**Crystals that contain tellurium, with calculated volume per atom and formation energy**

Listed below are 8 crystals that contain tellurium with their volume per atom and formation energy, as calculated with r2SCAN+D3(BJ) in VASP 6.6.1.

| crystal | structure | volume per atom (Å³) | formation energy (eV/atom) |
|---|---|---|---|
| CdMoTeO6 | P-42_1m | 13.9 | -1.7065 |
| Mo2TeSe3 | P-3m1 | 21.6 | -0.6182 |
| Pt8Te7Se | R3m | 22.4 | -0.3694 |
| ScAsTeSe2 | R3m | 24.8 | -0.8242 |
| Te2S | Fmmm | 29.2 | 0.1804 |
| PTeI | P3m1 | 29.7 | -0.0459 |
| InSbTe3 | C2/m | 31.9 | -0.2575 |
| InBiSb2Te6 | R3m | 32.9 | -0.2279 |

The table showed a tendency for crystals of larger volume per atom to have a higher formation energy. Compared with Te2S, InSbTe3 had a larger volume per atom, 31.9 Å³ against 29.2 Å³, but a lower formation energy, -0.2575 eV/atom against 0.1804 eV/atom, contrary to the tendency. The largest volume per atom was calculated for InBiSb2Te6, at 32.9 Å³, and the smallest volume per atom for CdMoTeO6, at 13.9 Å³.